Crystals of space group C2 compared by minimum direct gaps

The values in the following table, the minimum direct gaps of 11 crystals of space group C2, were obtained from HSE06@PBE calculations in GPAW. Before these calculations, the structures were relaxed with PBE, which is not the method used for the values themselves. The column with the mean atomic mass comes from the formula of each crystal, not from the calculations. Whether each of these crystals can be made is not something these calculations can decide, and some of them have so far existed only on paper.

| crystal | minimum direct gap (eV) | mean atomic mass (u) |
|---|---|---|
| Ag6TeSI2 | 1.36 | 106.1 |
| RbLiBi2O4 | 3.38 | 71.8 |
| Al3B5N8 | 4.33 | 15.4 |
| Si3Ge2O10 | 6.33 | 26.0 |
| Ag6TeSCl2 | 1.41 | 87.8 |
| HfSiO4 | 6.22 | 45.1 |
| Ag6TeSBr2 | 1.29 | 96.7 |
| SiGe2PbO8 | 3.22 | 42.4 |
| Hg4GeSnSe8 | 0.98 | 116.1 |
| CdHg5S6 | 2.09 | 109.0 |
| Hf3GeO8 | 6.10 | 61.3 |

At 6.33 eV, the minimum direct gap of Si3Ge2O10 is the largest in the table. At the other end stands Hg4GeSnSe8, whose minimum direct gap of 0.98 eV is the smallest. Crystals with a larger minimum direct gap tend to have a lower mean atomic mass.

Not every pair fits, however. Compared with Al3B5N8, HfSiO4 has the larger minimum direct gap, 6.22 eV against 4.33 eV, and still its mean atomic mass of 45.1 u is higher than the 15.4 u of Al3B5N8. A mean minimum direct gap of 5.05 eV belongs to the 5 crystals that contain oxygen, and one of 1.91 eV to all the others.